## Calculated electron affinity and minimum direct gap of films with (010) faces

This report covers 8 films with (010) faces. Their electron affinity and minimum direct gap were obtained from LDA calculations carried out in CP2K and are given in the following table. Before the present calculations, PBEsol had been used to relax the crystal structures.

```
crystal,crystal structure,film,electron affinity (eV),minimum direct gap (eV)
La2MgTiO6(010),P2_1/c,8.4 Å,3.2,3.05
ZrO2(010),P2_1/c,7.8 Å,1.8,2.19
Al3InN4(010),Cm,6.4 Å,4.1,1.81
MgSiN2(010),Pna2_1,9.7 Å,3.0,3.16
Ge3TeSeS(010),Cm,5.9 Å,4.3,0.78
Al2In2AsN3(010),Cm,8.8 Å,4.6,0.63
TiO2(010),P2_1/c,7.3 Å,4.2,1.82
ScAl2InO6(010),P2_1/c,5.1 Å,4.5,2.02
```

On the whole, electron affinity and minimum direct gap move in opposite directions across the table, although individual crystals depart from this. The comparison of ScAl2InO6(010) with Al3InN4(010) runs against this tendency. Although the electron affinity of ScAl2InO6(010) is larger, at 4.5 eV compared with 4.1 eV, its minimum direct gap of 2.02 eV is larger than the 1.81 eV of Al3InN4(010). The 3 crystals that contain indium have a mean electron affinity of 4.4 eV, compared with 3.3 eV for the others.